## Transverse speed of sound, bulk modulus, elastic constant C13 and density results for crystals of space group P3m1

The table below lists the transverse speed of sound, bulk modulus, elastic constant C13 and density of 17 crystals of space group P3m1, calculated with PET-MAD-S 1.6 in UPET.

| crystal | transverse speed of sound (km/s) | bulk modulus (GPa) | C13 (GPa) | density (g/cm³) |
|---|---|---|---|---|
| HfNbCN | 3.96 | 272 | 129.4 | 10.797 |
| NbMo3C2N2 | 4.40 | 265 | 155.1 | 8.567 |
| NbVCN | 4.90 | 267 | 80.9 | 7.153 |
| ZrCdN2 | 2.64 | 166 | 91.0 | 6.936 |
| MgBeHg2Te4 | 1.55 | 41 | 26.0 | 6.159 |
| TiNbB | 3.22 | 142 | 68.1 | 5.845 |
| MgHgTeSe | 1.43 | 40 | 27.3 | 5.681 |
| GaIn2As3 | 2.30 | 57 | 31.7 | 5.455 |
| Y3ScIn4B4N12 | 3.04 | 88 | 53.6 | 5.449 |
| TaV2Si3C6 | 4.65 | 210 | 123.1 | 5.364 |
| GaIn2Sb2P | 2.16 | 50 | 29.0 | 5.338 |
| Ti3Al2RuN2 | 4.50 | 143 | 93.9 | 5.210 |
| AlInSbAs | 2.28 | 53 | 26.7 | 4.859 |
| Al5In3Sb8 | 2.26 | 48 | 24.9 | 4.794 |
| Al2GaSb3 | 2.40 | 50 | 26.9 | 4.612 |
| InBP2 | 3.36 | 89 | 54.1 | 4.293 |
| Al2GaP3 | 4.04 | 80 | 38.1 | 2.935 |

A higher elastic constant C13 mostly went together with a higher bulk modulus. The trend did not hold for MgHgTeSe compared with AlInSbAs. Although MgHgTeSe had the higher elastic constant C13 (27.3 GPa versus 26.7 GPa), its bulk modulus (40 GPa) was lower than that of AlInSbAs (53 GPa). The mean elastic constant C13 was 122.1 GPa among the 4 crystals that contain carbon and 45.5 GPa among the rest. The elastic constant C13 was highest for NbMo3C2N2 (155.1 GPa) and lowest for Al5In3Sb8 (24.9 GPa).